### Mean nearest-neighbour distance and bulk modulus of crystals of four elements from calculation

In a series of MACE calculations with MACE-MPA-0, the mean nearest-neighbour distance and bulk modulus were determined for 10 crystals of four elements, and the table summarizes the outcome.

```
crystal              mean nearest-neighbour distance (Å)  bulk modulus (GPa)
Nb4WC2N3 (P-6m2)                                   2.219                 392
Zr4Hf2C3N3 (Cm)                                    2.284                 268
V2CoRuSi2 (Pmn2_1)                                 2.383                 196
TaNbAl2O8 (I-4)                                    1.837                 196
Ti3Ta3Al2C4 (P-3m1)                                2.258                 194
MgIn2SnO6 (P-6m2)                                  2.065                 139
AlGaIn5N7 (R3m)                                    2.070                 124
NdMn6SiGe5 (P-6m2)                                 2.556                 110
ZnAlAsSe (R3m)                                     2.454                  69
Li2TaNbO6 (Amm2)                                   1.924                  64
```

No evident connection between the mean nearest-neighbour distance and the bulk modulus can be read from the table. The mean nearest-neighbour distance of NdMn6SiGe5, 2.556 Å, is the largest in the set, whereas that of TaNbAl2O8, 1.837 Å, is the smallest. It should be kept in mind that such calculations cannot tell whether each of these crystals can be made, and several are known only on paper.